### Computed Poisson's ratio and Debye temperature for crystals of space group P4/mmm

This memo covers 9 crystals of space group P4/mmm. Their Poisson's ratio and Debye temperature come from PBE calculations run in GPAW and are given in the table that follows.

```
crystal,Poisson's ratio,elastic Debye temperature (K)
TiNbC2,0.20,855
ZrNbC2,0.20,744
HfNbC2,0.20,638
Ba2ZrSnO6,0.24,503
KHf2BiO6,0.28,438
Sr2SeS,0.23,289
Ba2SeS,0.25,228
K4SeS,0.28,213
LaSn2Pb,0.29,187
```

The mean Poisson's ratio is 0.20 among the 3 crystals that contain niobium and 0.26 among those that do not. Sorting by Debye temperature and by Poisson's ratio gives broadly opposite orders, since crystals with a higher Debye temperature tend to have a lower Poisson's ratio. A counterexample: KHf2BiO6 (Debye temperature 438 K, Poisson's ratio 0.28) and Ba2SeS (Debye temperature 228 K, Poisson's ratio 0.25). The Debye temperature of KHf2BiO6 is higher, yet its Poisson's ratio is higher.